### Results for crystals of space group R3m: density of states near the Fermi level, volume per atom and band gap

The table lists the density of states near the Fermi level, volume per atom and band gap of 11 crystals of space group R3m, which we calculate with SCAN in VASP 6.6.1. The column of mean atomic masses needs no calculation, since the formula fixes it.

| crystal | mean atomic mass (u) | DOS within 0.2 eV of the Fermi level (states/eV per atom) | volume per atom (Å³) | band gap (eV) |
|---|---|---|---|---|
| SiGe2Sn | 73 | 0.030 | 24.9 | 0.00 |
| Si3Pb | 73 | 0.054 | 24.1 | 0.00 |
| AlBSb2 | 70 | 0.025 | 23.7 | 0.00 |
| MgIn3Pt2 | 126 | 0.403 | 20.9 | 0.00 |
| V2NiIrSi2 | 68 | 0.582 | 14.4 | 0.00 |
| TaVWC2 | 88 | 0.577 | 11.3 | 0.00 |
| TiCrC | 37 | 0.779 | 11.2 | 0.00 |
| TiMoCN | 42 | 0.364 | 10.0 | 0.00 |
| TiN | 31 | 0.172 | 9.6 | 0.00 |
| Ti4AlCN4 | 29 | 0.305 | 9.5 | 0.00 |
| Ti4VCN4 | 31 | 0.442 | 9.4 | 0.00 |

The volume per atom tends to rise with the mean atomic mass: where the mean atomic mass is higher, the volume per atom is mostly larger too. TaVWC2 and AlBSb2 go against this tendency: TaVWC2 has the higher mean atomic mass (88 u against 70 u), yet its volume per atom is smaller, 11.3 Å³ against 23.7 Å³.

A second exception involves MgIn3Pt2 and SiGe2Sn: MgIn3Pt2 has the higher mean atomic mass (126 u against 73 u), yet its volume per atom is smaller than that of SiGe2Sn (20.9 Å³ against 24.9 Å³). Averaged over the 5 crystals that contain titanium, the volume per atom is 9.9 Å³, against 19.9 Å³ for the remaining crystals. Ti4VCN4 gives the smallest volume per atom we find in this table, 9.4 Å³, while SiGe2Sn gives the largest volume per atom, 24.9 Å³.